## A table of density and mean nearest-neighbour distance for crystals that contain tin

We calculated the density and mean nearest-neighbour distance for 16 crystals that contain tin, using rigid-ion Morse in LAMMPS 22 Jul 2025, and collected the results in the table that follows. The mean atomic mass column is different from the others, since it comes straight from the formula rather than from any calculation.

| crystal | structure | density (g/cm³) | mean atomic mass (u) | mean nearest-neighbour distance (Å) |
|---|---|---|---|---|
| Mg2Zn2SiSnO8 | C2/m | 5.0 | 32 | 1.914 |
| SiGe2SnO8 | Pmmn | 6.0 | 35 | 1.855 |
| SnSiO4 | Pmma | 2.6 | 35 | 1.708 |
| TiSnO4 | I-4m2 | 5.2 | 38 | 1.973 |
| SiGeSn2O8 | P-1 | 6.2 | 39 | 1.873 |
| SiSn3O8 | Pmm2 | 6.4 | 43 | 1.932 |
| Zr3SnO8 | Pm-3m | 6.6 | 43 | 2.202 |
| ZrGeSn2O8 | I-4 | 6.7 | 44 | 1.906 |
| BaGe3SnO9 | P-6c2 | 4.6 | 44 | 1.815 |
| SiGeSn6O16 | Pmmm | 6.6 | 45 | 1.943 |
| CaSn2O5 | Cmcm | 5.2 | 45 | 2.041 |
| BaFe2SnO6 | P4/mmm | 6.5 | 46 | 2.085 |
| BaSr2MgSn2O8 | P-3m1 | 5.2 | 50 | 2.057 |
| SnO2 | I4_1/amd | 6.3 | 50 | 2.029 |
| SrSnO3 | Pnma | 6.3 | 51 | 2.164 |
| Sr3Sn2O7 | I4/mmm | 5.9 | 51 | 2.176 |

There is a tendency here: where the mean nearest-neighbour distance is larger, the mean atomic mass is usually higher too. An exception is Zr3SnO8: its mean nearest-neighbour distance is larger than that of SnO2 (2.202 Å against 2.029 Å), yet its mean atomic mass is lower (43 u against 50 u).